# Densities of states near the Fermi level of crystals that contain arsenic

Values of densities of states near the Fermi level were computed with PBE in GPAW with local orbitals for 6 crystals that contain arsenic. They are listed below. The calculations used crystal structures relaxed with PBEsol. The mean atomic mass given in the table is obtained from the formula, not from the calculations.

| crystal | structure | mean atomic mass (u) | DOS within 0.2 eV of the Fermi level (states/eV per atom) |
|---|---|---|---|
| AlGa2InSbAs3 | Pmm2 | 78.5 | 0.011 |
| AlIn2BAs4 | P3m1 | 70.9 | 0.066 |
| CdSnAs2 | R3m | 95.2 | 0.180 |
| Zn3As2 | Pn-3m | 69.2 | 0.183 |
| LiMnAs | P4/nmm | 45.6 | 0.406 |
| LiCoAs | P4/nmm | 46.9 | 0.722 |

Crystals with a higher density of states near the Fermi level mostly have a lower mean atomic mass. One exception is CdSnAs2. Its density of states near the Fermi level is higher than that of AlGa2InSbAs3 (0.180 states/eV per atom against 0.011 states/eV per atom), but its mean atomic mass, 95.2 u, is higher than that of AlGa2InSbAs3, 78.5 u.

For CdSnAs2 and Zn3As2, the density of states near the Fermi level is nearly the same (0.180 states/eV per atom, 0.183 states/eV per atom), whereas the mean atomic mass is 95.2 u for CdSnAs2 and 69.2 u for Zn3As2. The density of states near the Fermi level is highest for LiCoAs (0.722 states/eV per atom) and lowest for AlGa2InSbAs3 (0.011 states/eV per atom).